### Density, longitudinal speed of sound and Young's modulus for a set of crystals that contain silicon

For this exercise we took 13 crystals that contain silicon and calculated their density, longitudinal speed of sound and Young's modulus with SevenNet-l3i5, using SevenNet 0.13.0. The results are in the table.

```
crystal               density (g/cm³)  longitudinal speed of sound (km/s)  Young's modulus (GPa)
ZrSiC2 (P6_3mc)                 4.295                                 6.9                    122
Si2TeS3 (C2)                    2.942                                 3.8                     36
HfVNiPt5Si8 (Pm)               10.241                                 4.5                    107
TiTaMoSi6 (P2)                  6.437                                 6.4                    172
SiGe2Pb (P-4m2)                 5.845                                 3.9                     54
SiGeSn2O8 (Pm)                  6.056                                 7.6                    277
Si7PbC8 (P3m1)                  4.571                                 8.6                    271
HfMoSiC (R3m)                   9.086                                 5.5                    186
VCo2PdSi2 (P2_1/m)              7.386                                 6.0                    162
ZrTi2NbSi8 (Cm)                 4.614                                 7.3                    186
NiPdPt2Si4 (Pm)                 9.552                                 4.7                    106
FeNiRu2Si8 (R3m)                5.387                                 5.7                     60
ZrHfCo2Ni2Si4 (C2/m)            7.534                                 6.0                    159
```

The longitudinal speed of sound was highest for Si7PbC8 at 8.6 km/s and lowest for Si2TeS3 at 3.8 km/s. Next we compared the Young's modulus with the longitudinal speed of sound. Crystals with a higher Young's modulus mostly had a higher longitudinal speed of sound as well, though not in every case.

The trend breaks for HfMoSiC and ZrSiC2. Although the Young's modulus of HfMoSiC is higher (186 GPa, compared with 122 GPa for ZrSiC2), the longitudinal speed of sound of HfMoSiC is lower (5.5 km/s, compared with 6.9 km/s). The 3 crystals that contain carbon had a mean longitudinal speed of sound of 7.0 km/s. For the other crystals the mean was 5.6 km/s.